### Band gaps of crystals of space group R3m that contain chlorine

For 9 crystals of space group R3m that contain chlorine I calculated the band gaps with r2SCAN, running the calculations in GPAW. The table lists the results. I took the crystal structures as relaxed with PBE and did not relax them again. Note on the mean atomic mass: it is derived from the formula, not from the calculations. These results do not establish that all of the crystals can be produced. Some of them have so far only been described on paper.

<table>
<tr><th>crystal</th><th>band gap (eV)</th><th>mean atomic mass (u)</th></tr>
<tr><td>Tl2GeI3Cl3</td><td>0.4</td><td>107.60</td></tr>
<tr><td>Cs2PtI3Cl3</td><td>1.4</td><td>105.33</td></tr>
<tr><td>Cs2IrI3Cl3</td><td>0.0</td><td>105.01</td></tr>
<tr><td>InTlGeI3Cl3</td><td>0.4</td><td>97.65</td></tr>
<tr><td>CsGeCl3</td><td>2.4</td><td>62.38</td></tr>
<tr><td>GaCuPCl</td><td>1.8</td><td>49.92</td></tr>
<tr><td>NaLiICl</td><td>4.0</td><td>48.07</td></tr>
<tr><td>LiCuBrCl</td><td>1.8</td><td>46.46</td></tr>
<tr><td>Na3LiBrCl3</td><td>5.1</td><td>32.77</td></tr>
</table>

On the whole, a higher mean atomic mass goes with a smaller band gap in this table. This does not hold for Tl2GeI3Cl3 and Cs2IrI3Cl3: Tl2GeI3Cl3 has the higher mean atomic mass of the two, 107.60 u against 105.01 u, and still the larger band gap, 0.4 eV against 0.0 eV. Averaged over the 3 crystals that contain lithium, the band gap is 3.6 eV. For the rest it is 1.1 eV. The band gap ranges from 0.0 eV for Cs2IrI3Cl3 up to 5.1 eV for Na3LiBrCl3.